## Sulfur interstitials compared by gap between filled and empty levels and defect formation energy

The 7 sulfur interstitials in the table below are compared by their gap between filled and empty levels and defect formation energy. Every entry is a calculated value, obtained with PBEsol as implemented in VASP 6.6.1.

| crystal | crystal structure | defect | gap between filled and empty levels (eV) | defect formation energy (eV) |
|---|---|---|---|---|
| Mg2SnPb3S6 | P3m1 | S interstitial, cell of 37 atoms | 0.00 | 1.121 |
| GaCuTeS | R3m | S interstitial, cell of 29 atoms | 0.14 | 1.261 |
| Cd3SeS2 | P3m1 | S interstitial, cell of 37 atoms | 0.47 | 1.391 |
| Cd2SeS | R3m | S interstitial, cell of 29 atoms | 0.66 | 1.284 |
| Zn2Cd2Se3S | Pm | S interstitial, cell of 33 atoms | 0.96 | 1.142 |
| Zn3CdSeS3 | Cm | S interstitial, cell of 33 atoms | 1.13 | 1.946 |
| NaS | P6_3/mmc | S interstitial, +1% biaxial strain in the (0001) plane, cell of 33 atoms | 1.29 | 2.242 |

A higher defect formation energy usually goes along with a larger gap between filled and empty levels, although the pattern is not strict. The tendency does not hold everywhere. For the S interstitial in Cd3SeS2, the defect formation energy is 1.391 eV, above the 1.142 eV of the S interstitial in Zn2Cd2Se3S, but the gap between filled and empty levels of the S interstitial in Cd3SeS2, 0.47 eV, is smaller than that of the S interstitial in Zn2Cd2Se3S, 0.96 eV. Although their defect formation energies are almost equal (1.261 eV for the S interstitial in GaCuTeS, 1.284 eV for the S interstitial in Cd2SeS), the two differ markedly in gap between filled and empty levels, at 0.14 eV and 0.66 eV. The defect formation energy ranges from 1.121 eV for the S interstitial in Mg2SnPb3S6 to 2.242 eV for the S interstitial in NaS.